## Crystals that contain tellurium: maximum zone-centre phonon frequency without LO shift, density and minimum optical phonon frequency

The table lists 10 crystals that contain tellurium. For each one it gives the maximum zone-centre phonon frequency without LO shift, density and minimum optical phonon frequency. All values were calculated with r2SCAN+D3(BJ)-ATM in the unnamed plane-wave code.

```
crystal     structure  max. phonon at Γ, no LO shift (cm⁻¹)  density (g/cm³)  min. optical phonon at Γ (cm⁻¹)
Mg3ZnTe4        P-43m                                   280            4.208                               56
Mo4Te3Se5          Pm                                   336            7.060                               22
ZnCdTe2         P-4m2                                   171            5.737                               44
La4Te3N2         Pnnm                                   494            5.966                               30
MoTeSe            R3m                                   323            7.252                              140
MgTe         wurtzite                                   270            3.785                               41
InTe         P6_3/mmc                                   206            5.540                               15
WTeSe          P6_3mc                                   283            9.344                               21
Zn2CdTe3        I-4m2                                   187            5.724                               40
TaCuAg2Te4      P-42m                                   210            6.724                               39
```

Plot density against minimum optical phonon frequency for these crystals. The points show no clear pattern. InTe has the lowest minimum optical phonon frequency of all entries. MoTeSe has the highest minimum optical phonon frequency.